**Calculated lattice parameter a and density for crystals with the fcc structure**

Here are the lattice parameter a and density I got for 10 crystals with the fcc structure. All values were calculated in UPET with PET-OMAD-S.

```
crystal  a (Å)  density (g/cm³)
Sc       4.551              3.2
Ba       6.166              3.9
Ti       4.055              4.8
Sn       4.721              7.5
Zn       3.846              7.6
Sb       4.713              7.7
Mo       3.959             10.3
Lu       4.762             10.8
Bi       4.937             11.5
W        3.998             19.1
```

Ba had the largest lattice parameter a in the table (6.166 Å), and Zn had the smallest lattice parameter a (3.846 Å). Plotting the lattice parameter a against the density for these crystals gave no clear pattern.